The table below lists Young's modulus, mean nearest-neighbour distance, minimum optical phonon frequency and transverse speed of sound for 8 crystals of space group P2/m, all calculated with EAM in LAMMPS 22 Jul 2025.

| crystal | Young's modulus (GPa) | mean nearest-neighbour distance (Å) | min. optical phonon at Γ (cm⁻¹) | transverse speed of sound (km/s) |
|---|---|---|---|---|
| TiTa7 | 170.3 | 2.844 | 51.5 | 2.047 |
| Co2CuAg3 | 69.5 | 2.636 | 59.0 | 1.596 |
| Fe5Co2Ni3 | 128.4 | 2.511 | 64.0 | 2.384 |
| FeCo2Pt | 134.0 | 2.551 | 83.3 | 1.940 |
| Co3Cu5 | 153.3 | 2.517 | 84.1 | 2.567 |
| AlW7 | 316.8 | 2.722 | 84.4 | 2.703 |
| FeCo2Pd | 144.6 | 2.590 | 85.3 | 2.380 |
| FeCo2Ni | 157.3 | 2.505 | 112.7 | 2.604 |

Of all the crystals listed, AlW7 has the highest Young's modulus (316.8 GPa) and Co2CuAg3 the lowest (69.5 GPa). In most cases a higher Young's modulus goes along with a higher transverse speed of sound. The trend breaks for TiTa7 and Fe5Co2Ni3. With 170.3 GPa against 128.4 GPa, the Young's modulus of TiTa7 is higher, while its transverse speed of sound of 2.047 km/s is lower than the 2.384 km/s of Fe5Co2Ni3. For FeCo2Ni 157.3 GPa, FeCo2Pd 144.6 GPa, FeCo2Pt 134.0 GPa, with one element stepping down the periodic table, the Young's modulus goes down at every step.